In the following table, 8 crystals of three elements are compared by their bulk modulus, volume per atom and band gap. These values come from calculations with optB88-vdW in SIESTA. The mean atomic mass does not come from the calculations, since it is fixed by the chemical formula.

```json
[
  {"crystal": "Mg3ZnO4", "structure": "Cmmm", "bulk modulus (GPa)": 151.9, "volume per atom (Å³)": 9.7, "mean atomic mass (u)": 25.3, "band gap (eV)": 3.32},
  {"crystal": "GaBiO3", "structure": "cubic perovskite", "bulk modulus (GPa)": 171.9, "volume per atom (Å³)": 12.0, "mean atomic mass (u)": 65.3, "band gap (eV)": 1.17},
  {"crystal": "TaPbO3", "structure": "cubic perovskite", "bulk modulus (GPa)": 193.8, "volume per atom (Å³)": 13.6, "mean atomic mass (u)": 87.2, "band gap (eV)": 0.00},
  {"crystal": "LiScAl6", "structure": "Fm-3m", "bulk modulus (GPa)": 67.6, "volume per atom (Å³)": 17.3, "mean atomic mass (u)": 26.7, "band gap (eV)": 0.00},
  {"crystal": "NaNbSe2", "structure": "P6_3/mmc", "bulk modulus (GPa)": 66.9, "volume per atom (Å³)": 20.9, "mean atomic mass (u)": 68.5, "band gap (eV)": 0.59},
  {"crystal": "In4SbAs3", "structure": "P-43m", "bulk modulus (GPa)": 45.9, "volume per atom (Å³)": 31.6, "mean atomic mass (u)": 100.7, "band gap (eV)": 0.00},
  {"crystal": "ZrHf2Se6", "structure": "P-31m", "bulk modulus (GPa)": 38.2, "volume per atom (Å³)": 25.7, "mean atomic mass (u)": 102.4, "band gap (eV)": 0.47},
  {"crystal": "SrYPb6", "structure": "Fm-3m", "bulk modulus (GPa)": 41.9, "volume per atom (Å³)": 30.8, "mean atomic mass (u)": 177.5, "band gap (eV)": 0.00}
]
```

As a rough trend, the bulk modulus is lower for crystals whose volume per atom is larger. TaPbO3 departs from this tendency: its volume per atom is larger than that of Mg3ZnO4 (13.6 Å³ against 9.7 Å³), yet its bulk modulus is higher (193.8 GPa against 151.9 GPa).